## Calculated work function and density of states near the Fermi level of films that contain boron

Using VASP at the PBEsol level, we obtained the work function and density of states near the Fermi level of 13 films that contain boron, as listed below. For the geometries, we relied on an earlier relaxation with PBE.

<table>
<tr><th>crystal</th><th>crystal structure</th><th>film</th><th>work function (eV)</th><th>DOS within 0.2 eV of the Fermi level (states/eV per atom)</th></tr>
<tr><td>FeCoB2(100)</td><td>Pmn2_1</td><td>9.0 Å</td><td>5.11</td><td>0.63</td></tr>
<tr><td>Nb2BP(11-20)</td><td>P6_3/mmc</td><td>8.4 Å</td><td>4.13</td><td>0.60</td></tr>
<tr><td>TiNbB2(100)</td><td>Pmn2_1</td><td>9.3 Å</td><td>3.94</td><td>0.54</td></tr>
<tr><td>Ta3B2(100)</td><td>–</td><td>9 Å, Ta at the surface</td><td>4.26</td><td>0.53</td></tr>
<tr><td>Nb3B2(100)</td><td>P4/mbm</td><td>12.4 Å</td><td>3.92</td><td>0.52</td></tr>
<tr><td>ScBeBC2(110)</td><td>–</td><td>9 Å, Be at the surface</td><td>5.55</td><td>0.44</td></tr>
<tr><td>Co2MoB4(001)</td><td>Immm</td><td>12.4 Å</td><td>5.11</td><td>0.42</td></tr>
<tr><td>NbB(001)</td><td>Cmcm</td><td>4.8 Å</td><td>3.75</td><td>0.40</td></tr>
<tr><td>ScBe3B2(111)</td><td>–</td><td>11 Å, Sc at the surface</td><td>3.83</td><td>0.38</td></tr>
<tr><td>ScGaBC2(110)</td><td>–</td><td>9 Å, Ga at the surface</td><td>4.97</td><td>0.34</td></tr>
<tr><td>MgB2(11-20)</td><td>P6/mmm</td><td>7.7 Å</td><td>4.47</td><td>0.34</td></tr>
<tr><td>NiB(001)</td><td>Cmcm</td><td>8.9 Å</td><td>5.26</td><td>0.32</td></tr>
<tr><td>Sc2BC2(110)</td><td>–</td><td>9 Å, Sc at the surface</td><td>3.37</td><td>0.32</td></tr>
</table>

ScBeBC2(110) shows the largest work function in the set, 5.55 eV, and Sc2BC2(110) the smallest, 3.37 eV. Comparing the work function with the density of states near the Fermi level across the table reveals no clear trend. Separating the 4 crystals that contain niobium from the rest gives mean work functions of 3.94 eV and 4.66 eV, respectively.